# Crystals that contain lead: volume per atom and formation energy

This table gives calculated volume per atom and formation energy of 10 crystals that contain lead. The calculations were done with PET-OMAD-S+D3(BJ) in UPET 0.3.1. Mean atomic masses are taken from the formulas, not from the calculations.

```
crystal      structure  mean atomic mass (u)  volume per atom (Å³)  formation energy (eV/atom)
SnPbSb2            R3m                   142                  37.8                       0.233
CsPbIBr2          Amm2                   125                  41.6                      −1.402
CsPbBr3           Pnma                   116                  34.3                      −1.538
Zn5PbTe3Se3       P3m1                    96                  26.2                      −0.355
CsPbCl3           Pnma                    89                  30.6                      −1.642
Zn4PbSe5           R3m                    86                  24.0                      −0.491
MgPbP2           I-42d                    73                  25.4                       0.015
Si2PbC3           P3m1                    50                  12.5                       0.510
Si5PbC6           P3m1                    35                  11.3                       0.129
Si5PbC6           P31m                    35                  11.2                       0.045
```

Volume per atom and mean atomic mass mostly change together, with larger volumes per atom going along with higher mean atomic masses. CsPbIBr2 and SnPbSb2 go against this. CsPbIBr2 has the larger volume per atom (41.6 Å³ against 37.8 Å³), yet its mean atomic mass, 125 u, is lower than that of SnPbSb2, 142 u. The largest volume per atom belongs to CsPbIBr2 with 41.6 Å³, the smallest volume per atom to Si5PbC6 (P31m) with 11.2 Å³.